This table contains Young's modulus, volume per atom and transverse speed of sound of 12 crystals of two elements. The values come from PBE calculations run in SIESTA.

| crystal | structure | Young's modulus (GPa) | volume per atom (Å³) | transverse speed of sound (km/s) |
|---|---|---|---|---|
| TiN | rock salt | 452 | 9.629 | 5.88 |
| ZrO2 | P4_2/nmc | 128 | 11.590 | 2.82 |
| OsO3 | ReO3 type | 309 | 13.369 | 4.04 |
| Na2O | antifluorite | 73 | 14.846 | 3.57 |
| AlW3 | Pm-3n | 357 | 15.726 | 3.04 |
| AgPd3 | Cu3Au type | 116 | 15.861 | 1.95 |
| MgAl | R-3m | 72 | 19.631 | 3.62 |
| Li5Mg3 | Cmmm | 28 | 20.189 | 3.11 |
| MgS2 | C2/m | 42 | 21.277 | 2.59 |
| AlIn | R-3m | 14 | 22.356 | 0.97 |
| SnS | rock salt | 76 | 25.423 | 2.47 |
| WS3 | ReO3 type | 107 | 25.743 | 3.02 |

Crystals with a larger volume per atom tend to have a lower Young's modulus. Compared with Li5Mg3, WS3 has a larger volume per atom (25.743 Å³ against 20.189 Å³) but a higher Young's modulus (107 GPa against 28 GPa), contrary to the tendency. AlW3 and AgPd3 are nearly matched in volume per atom, at 15.726 Å³ and 15.861 Å³. Their Young's modulus values, 357 GPa and 116 GPa, are not. Of the crystals listed, 3 contain magnesium. Their mean Young's modulus is 47 GPa, against 181 GPa for the others.